We computed bulk modulus and volume per atom with PET-MAD-S 1.6+D3(BJ) in UPET 0.3.1 for 10 crystals of space group P-4m2 that contain phosphorus, and the table gives the results.

<table>
<tr><th>crystal</th><th>bulk modulus (GPa)</th><th>volume per atom (Å³)</th></tr>
<tr><td>B2PN</td><td>238.8</td><td>8.53</td></tr>
<tr><td>Al2AsP</td><td>74.9</td><td>21.38</td></tr>
<tr><td>GaInP2</td><td>74.2</td><td>22.54</td></tr>
<tr><td>GaIn5P6</td><td>68.8</td><td>24.40</td></tr>
<tr><td>Li2Zn2AsP</td><td>64.8</td><td>15.89</td></tr>
<tr><td>GaIn2As2P</td><td>63.4</td><td>25.18</td></tr>
<tr><td>In4SbAsP2</td><td>58.2</td><td>28.10</td></tr>
<tr><td>In3CuP2Te2</td><td>57.8</td><td>27.42</td></tr>
<tr><td>In2SbP</td><td>54.4</td><td>29.59</td></tr>
<tr><td>LiIn3P2Te2</td><td>42.2</td><td>28.45</td></tr>
</table>

- As a rule, crystals with a higher bulk modulus here have a smaller volume per atom, though not every pair follows it.
- The tendency does not hold for GaInP2 and Li2Zn2AsP. The bulk modulus is 74.2 GPa for GaInP2 and 64.8 GPa for Li2Zn2AsP, while the volume per atom is 22.54 Å³ and 15.89 Å³ respectively, so the volume per atom of GaInP2 is larger.
- The 7 crystals that contain indium have a mean bulk modulus of 59.9 GPa, and the others one of 126.2 GPa.